10 crystals that contain iron were calculated with optB86b-vdW in VASP. The table gives their maximum atomic spin moments. Geometry relaxation was done separately, with PBE. Mean atomic mass needs no calculation. The formula fixes it.

| crystal | structure | mean atomic mass (u) | max. spin moment of an atom (μB) |
|---|---|---|---|
| CaFe4O8 | R-3m | 30 | 1.435 |
| FeB | Pnma | 33 | 1.209 |
| AlFe | CsCl type | 41 | 0.739 |
| FeBrCl | P4/nmm | 57 | 3.487 |
| BiFeO3 | R3c | 63 | 3.667 |
| FeNi2Rh | Pmm2 | 69 | 2.921 |
| MnFe2Co2NiPdPt | R3m | 81 | 3.402 |
| FeNi2Pt | Pmm2 | 92 | 3.021 |
| LaFe4Sb12 | Im-3 | 107 | 0.340 |
| Fe3Co4Pt5 | Pmmm | 115 | 3.002 |

The maximum atomic spin moment is largest for BiFeO3 at 3.667 μB and smallest for LaFe4Sb12 at 0.340 μB. Sorting by maximum atomic spin moment gives no recognizable pattern in mean atomic mass. 3 entries contain platinum. Their maximum atomic spin moment averages 3.142 μB, compared with 1.971 μB for the others.